VASP 6.6.1 calculations with PBE give the mean nearest-neighbour distance, formation energy and band gap of the 15 crystals of space group Cm listed here.

```
crystal,mean nearest-neighbour distance (Å),formation energy (eV/atom),band gap (eV)
Sc2SiGeO7,1.764,-2.850,4.35
Lu2SiGeO7,1.783,-2.967,4.35
Si7Sn2C3,2.049,0.433,0.00
ZnSn2PbO6,2.056,-1.439,1.98
Al2GaB3P6,2.087,-0.200,0.56
Ga3In3As2N4,2.105,-0.047,0.00
MgCd3O4,2.109,-1.401,0.34
WMo6C7,2.198,-0.191,0.00
Bi3SbPClO4,2.345,-0.938,1.04
CuAu2TeS3I,2.381,-0.005,0.57
AlGa4As4P,2.446,-0.385,0.72
Mg3Zn2CdSe3S3,2.465,-0.985,1.65
ZnHg2Se2S,2.486,-0.349,0.00
Zn2Hg2Te3Se,2.675,-0.297,0.00
Mg3Cd3Te5Se,2.748,-0.697,1.34
```

The mean band gap is 2.90 eV for the 3 crystals that contain silicon and 0.68 eV for all others. Where the formation energy is higher, the band gap is usually smaller. Counter to this, the band gap of CuAu2TeS3I (0.57 eV) is larger than that of ZnHg2Se2S (0.00 eV), although CuAu2TeS3I has the higher formation energy (-0.005 eV/atom against -0.349 eV/atom).